### The band gaps of crystals that contain cadmium

The table lists the calculated band gaps of 9 crystals that contain cadmium, obtained at the r2SCAN+D3(BJ) level with VASP. The calculations started from structures that had already been relaxed with r2SCAN. The column of mean atomic masses derived from the formulas, not from the calculations.

| crystal | band gap (eV) | mean atomic mass (u) |
|---|---|---|
| Zn3CdTe4 (Pmm2) | 1.534 | 102.4 |
| Cd2TeS (R3m) | 0.451 | 96.1 |
| CdSnAs2 (I-42d) | 0.000 | 95.2 |
| AlCd2AgSe4 (I-42m) | 1.292 | 84.4 |
| Zn3CdSe4 (Pmm2) | 1.535 | 78.1 |
| CdPbO3 (R-3c) | 0.000 | 73.5 |
| InCdCuO3 (P3m1) | 0.000 | 56.5 |
| Zn3CdS4 (Pmm2) | 2.255 | 54.6 |
| Zn3CdO4 (Pmm2) | 0.680 | 46.6 |

Knowing the mean atomic mass of a crystal here said little about its band gap. Among the 4 crystals that contain zinc, the band gap averaged 1.501 eV, against 0.349 eV among the rest. The series Zn3CdO4 0.680 eV, Zn3CdS4 2.255 eV, Zn3CdSe4 1.535 eV, Zn3CdTe4 1.534 eV replaced one element by the next one down its group, but the band gap did not change in one direction only.